**Films that contain silicon and their band gap, electron affinity and ionisation energy**

Here are 6 films that contain silicon. The columns show band gap, electron affinity and ionisation energy. These are calculated values. The method is PBE+D4, and the program is VASP 6.6.1. The crystal structures were relaxed beforehand with PBEsol.

| crystal | crystal structure | film | band gap (eV) | electron affinity (eV) | ionisation energy (eV) |
|---|---|---|---|---|---|
| SiO2(0001) | P3_221 | 10.9 Å | 3.78 | 4.57 | 8.35 |
| CaAl2Si2(11-20) | P-3m1 | 8.3 Å | 0.39 | 3.50 | 3.89 |
| SrAl2Si2(11-20) | P-3m1 | 8.4 Å | 0.43 | 3.21 | 3.64 |
| Si2N2O(110) | Cmc2_1 | 14.1 Å | 3.74 | 2.96 | 6.70 |
| SrCaSi(010) | Pnma | 9.8 Å | 0.33 | 2.54 | 2.87 |
| SiC(10-10) | wurtzite | 13.3 Å, H-capped | 2.60 | 2.35 | 4.95 |

Among these crystals, SiO2(0001) has the largest band gap. SrCaSi(010) has the smallest one. The ionisation energy and the band gap tend to rise together. A higher ionisation energy usually comes with a larger band gap. Some crystals may not follow. CaAl2Si2(11-20) and SrAl2Si2(11-20) break this trend. CaAl2Si2(11-20) has the higher ionisation energy of the two, 3.89 eV against 3.64 eV. Yet its band gap is smaller: 0.39 eV against 0.43 eV.